## Computed band gap and effective electron mass of crystals of four elements

The following table reports calculated values of the band gap and effective electron mass for 6 crystals of four elements, obtained at the MN15-L level in VASP. Structural relaxation preceded the calculations and was performed with PBEsol. Only the mean atomic mass is independent of the calculations, being determined by the formula alone.

```
crystal    structure  mean atomic mass (u)  band gap (eV)  electron mass (mₑ)
CdAu2SiS4      I-42m                    83           0.91                0.17
CdAg2SiS4      I-42m                    61           1.73                0.24
Na2CdSiS4      I-42m                    39           2.39                0.29
YSc2InN4        P2/m                    44           1.27                0.31
K2CdSiS4       I-42m                    43           1.39                0.33
Sc2AlInN4       P2/m                    36           2.01                0.48
```

The data suggest that the mean atomic mass is generally lower in crystals whose effective electron mass is larger. One departure from the trend concerns YSc2InN4 and Na2CdSiS4. Although the effective electron mass of YSc2InN4 is larger, at 0.31 mₑ compared with 0.29 mₑ, its mean atomic mass is higher, 44 u against 39 u. Of the crystals in the table, Sc2AlInN4 has the largest effective electron mass, at 0.48 mₑ, while CdAu2SiS4 has the smallest, at 0.17 mₑ.